In a series of UPET calculations with PET-MAD-S 1.6, the mean nearest-neighbour distance and density were determined for 9 crystals of space group Pmm2, and the table summarizes the outcome. Unlike the other columns, the mean atomic mass was not calculated but derived from the formula of each crystal.

```
crystal       mean nearest-neighbour distance (Å)  mean atomic mass (u)  density (g/cm³)
ZnCuAgPt                                     2.58                   108             12.4
Ti2TaMoSi4                                   2.63                    61              6.8
YScAlInN4                                    2.20                    41              5.8
ZnCdTe2                                      2.72                   108              5.7
In4SbAsP2                                    2.62                    90              5.2
Ti2V2Si3Ge                                   2.49                    44              5.2
SiGeSn2                                      2.56                    85              5.0
TiZnSeC                                      2.13                    51              4.9
Al2In2Sb2AsP                                 2.56                    79              4.7
```

The mean nearest-neighbour distance of ZnCdTe2, 2.72 Å, is the largest in the set, whereas that of TiZnSeC, 2.13 Å, is the smallest. On the whole, the mean nearest-neighbour distance is larger where the mean atomic mass is higher, even if not every pair of crystals follows this pattern. Not all crystals follow the trend, as ZnCuAgPt and Ti2TaMoSi4 show. The mean atomic mass is higher for ZnCuAgPt (108 u versus 61 u), but the mean nearest-neighbour distance of ZnCuAgPt, 2.58 Å, is smaller than that of Ti2TaMoSi4, 2.63 Å. Calculations of this kind do not show whether all of these crystals can actually be made, and some of them exist only on paper.